Below are 7 crystals of space group Pmm2 that contain palladium with their maximum atomic spin moments, as calculated in GPAW with PBE. We relaxed the structures with PBEsol first and then ran the calculations on them. Unlike the other columns, the mean atomic mass needs no calculation beyond the formula.

| crystal | mean atomic mass (u) | max. spin moment of an atom (μB) |
|---|---|---|
| MnFe2Ni6Pd3 | 69.8 | 3.50 |
| FeCo2Pd | 70.0 | 2.67 |
| FeCoPd | 73.7 | 2.92 |
| CoNiPd2 | 82.6 | 1.95 |
| Fe2PdPt | 103.3 | 2.95 |
| In2Co3Pd3Bi2 | 114.4 | 1.32 |
| NiPd2Pt | 116.7 | 0.87 |

There is a rough trend that the maximum atomic spin moment is smaller where the mean atomic mass is higher. Fe2PdPt and FeCo2Pd go the other way. Although the mean atomic mass of Fe2PdPt (103.3 u) is higher than that of FeCo2Pd (70.0 u), the maximum atomic spin moment of Fe2PdPt (2.95 μB) is larger than that of FeCo2Pd (2.67 μB).